## The shear modulus and Debye temperature of crystals that contain aluminium from calculation

For 16 crystals that contain aluminium, the shear modulus and Debye temperature were computed with UPET 0.3.1 using PET-OMat-S. The values are collected in the table below.

| crystal | structure | shear modulus (GPa) | elastic Debye temperature (K) |
|---|---|---|---|
| AlIn5As3P3 | Cm | 29.65 | 277.14 |
| AlGa2B2P5 | R3m | 61.22 | 549.31 |
| LuYMgAl | F-43m | 34.01 | 286.02 |
| Ta3NbAl8 | P3m1 | 76.78 | 423.64 |
| Al6Sb3As2P | Cm | 32.31 | 326.27 |
| Sc2AlGaN4 | R3m | 123.69 | 764.03 |
| Al6Ni4CuPt | Pm | 59.73 | 413.70 |
| AlRh | R-3m | 73.94 | 429.05 |
| Al2Ga4As3P3 | Pm | 43.16 | 383.35 |
| Al6CoPtRu4 | P4/mmm | 95.09 | 468.32 |
| Al6NiRu | P-6m2 | 45.44 | 433.27 |
| Al5CoAg2 | P-3m1 | 27.57 | 301.89 |
| Sc3AlInN5 | R3m | 114.10 | 696.58 |
| Al3CdNi12 | P4/mmm | 71.88 | 440.87 |
| AlInB2N4 | Pm | 77.45 | 642.08 |
| AlCoNi | P3m1 | 71.17 | 472.80 |

The Debye temperature ranges from 277.14 K for AlIn5As3P3 to 764.03 K for Sc2AlGaN4. Crystals with a higher shear modulus tend to have a higher Debye temperature as well. The tendency is not without exceptions. Thus Ta3NbAl8 has a higher shear modulus than AlGa2B2P5 (76.78 GPa against 61.22 GPa), yet its Debye temperature is lower: 423.64 K compared with 549.31 K. In the case of AlRh and AlCoNi, the trend fails as well. With 73.94 GPa, the shear modulus of AlRh is higher than that of AlCoNi (71.17 GPa), whereas the Debye temperature of AlRh, at 429.05 K, is lower than the 472.80 K of AlCoNi. Similar as they are in shear modulus (76.78 GPa for Ta3NbAl8, 77.45 GPa for AlInB2N4), these two crystals are far apart in Debye temperature (423.64 K and 642.08 K).